Computed electron affinity, band gap and ionisation energy for a set of sheets that contain indium

For 6 sheets that contain indium I computed the electron affinity, band gap and ionisation energy with PBE0@PBE in GPAW 26.7.0. The table gives the results. I used structures that had been relaxed beforehand with PBE+D3(BJ).

```
crystal,form,electron affinity (eV),band gap (eV),ionisation energy (eV)
InS,"parallel, S over In",4.136,2.74,6.88
Ga5In3Se8,single layer,3.432,3.19,6.62
InTe,single layer,3.289,2.87,6.16
InSe,single layer,3.813,3.01,6.82
In3Se2S,single layer,3.838,3.07,6.91
In8Te2Se5S,single layer,3.731,2.93,6.66
```

The electron affinity ranges from 3.289 eV for InTe to 4.136 eV for InS. As a tendency, I see a higher ionisation energy in the crystals whose electron affinity is larger.

One exception is InS: its electron affinity is larger than that of In3Se2S (4.136 eV against 3.838 eV), yet its ionisation energy is lower (6.88 eV against 6.91 eV). The 3 crystals that contain sulfur have a mean electron affinity of 3.902 eV, the others one of 3.511 eV.